For 9 crystals of three elements, the table gives the mean nearest-neighbour distance and minimum direct gap as calculated in VASP 6.6.1 at the LAK level. Unlike the other columns, the mean atomic mass is fixed by the formula alone.

| crystal | structure | mean nearest-neighbour distance (Å) | mean atomic mass (u) | minimum direct gap (eV) |
|---|---|---|---|---|
| ZrAlAu | half-Heusler | 2.7487 | 105.06 | 0.9 |
| SnPb2S3 | P-3m1 | 3.0085 | 104.88 | 0.8 |
| Cd2SeS | P-4m2 | 2.6214 | 83.96 | 1.4 |
| Si5GeSn2 | Cmm2 | 2.4697 | 56.31 | 0.7 |
| BaSb2O6 | P-31m | 2.0816 | 52.98 | 3.9 |
| GaAlP2 | P-4m2 | 2.3813 | 39.66 | 2.4 |
| GeSiC2 | R3m | 1.9140 | 31.18 | 3.6 |
| ZnSiN2 | P3m1 | 1.7829 | 30.37 | 1.4 |
| NbPO5 | C2/c | 1.6436 | 29.12 | 3.4 |

SnPb2S3 has the largest mean nearest-neighbour distance in the table, 3.0085 Å, and NbPO5 has the smallest mean nearest-neighbour distance, 1.6436 Å. Crystals with a higher mean atomic mass mostly have a larger mean nearest-neighbour distance as well. ZrAlAu and SnPb2S3 go against this tendency. ZrAlAu has the higher mean atomic mass (105.06 u against 104.88 u), yet its mean nearest-neighbour distance is smaller: 2.7487 Å against 3.0085 Å.